## Crystals that contain nitrogen: formation energy and density

The table lists formation energy and density for 8 crystals that contain nitrogen, calculated with PBEsol in VASP.

| crystal | structure | formation energy (eV/atom) | density (g/cm³) |
|---|---|---|---|
| YGa2InN4 | P3m1 | −0.585 | 5.9 |
| BaNa2NCl | P4/mmm | −0.733 | 3.2 |
| Cu4SnN4 | P-43m | 0.650 | 6.7 |
| YSc2Ga3N6 | C2/m | −0.952 | 5.8 |
| Al3GaB2N6 | P31m | −1.115 | 4.0 |
| AlIn3SbN3 | R3m | 0.051 | 6.2 |
| BaCo2CN | Fmmm | −0.171 | 5.6 |
| AlGa5As2N4 | P3m1 | −0.266 | 5.5 |

On the whole, density and formation energy rise together in this table: where the density is higher, the formation energy is mostly higher too. The tendency does not hold for YGa2InN4 and BaCo2CN. Although the density of YGa2InN4 is higher (5.9 g/cm³ compared with 5.6 g/cm³), its formation energy of −0.585 eV/atom is lower than the −0.171 eV/atom of BaCo2CN.